Table of density of states near the Fermi level, distance to the site's neighbours and change in volume per atom for lead-doped crystals

This table gives calculated density of states near the Fermi level, distance to the site's neighbours and change in volume per atom for 10 lead-doped crystals. The calculations used PBEsol and were run in VASP.

| crystal | crystal structure | defect | DOS within 0.4 eV of the Fermi level (states/eV per atom) | mean distance to neighbours (Å) | change in volume (%) |
|---|---|---|---|---|---|
| Ni2BiAs | P-6m2 | Pb-doped, cell of 32 atoms | 0.597 | 2.62 | -0.288 |
| TaBiSN2 | P-6m2 | Pb-doped, cell of 30 atoms | 0.203 | 2.48 | 0.242 |
| In2Au2SnSb | Pmm2 | Pb-doped, cell of 24 atoms | 0.413 | 3.20 | 1.124 |
| Bi2SbSe3 | P-3m1 | Pb-doped, cell of 24 atoms | 0.499 | 3.07 | 1.142 |
| GaW3 | Pm-3n | Pb-doped, cell of 32 atoms | 0.411 | 2.86 | 1.601 |
| Hf2GaSb3 | P-4m2 | Pb-doped, cell of 24 atoms | 0.364 | 2.96 | 2.552 |
| MgAl3 | Cmmm | Pb-doped, cell of 32 atoms | 0.361 | 3.03 | 2.569 |
| Al3Pt5 | Pbam | Pb-doped, cell of 32 atoms | 0.310 | 2.86 | 2.742 |
| Al3Fe5 | Im-3m | Pb-doped, cell of 32 atoms | 1.045 | 2.53 | 2.747 |
| NiSi2 | fluorite | Pb-doped, cell of 48 atoms | 0.376 | 2.70 | 5.004 |

The change in volume per atom and the density of states near the Fermi level of these crystals show no evident connection. Averaged over the 3 crystals that contain bismuth, the change in volume per atom is 0.365 %. The remaining crystals give a mean of 2.620 %. The largest change in volume per atom belongs to Pb-doped NiSi2 (5.004 %), the smallest to Pb-doped Ni2BiAs (-0.288 %).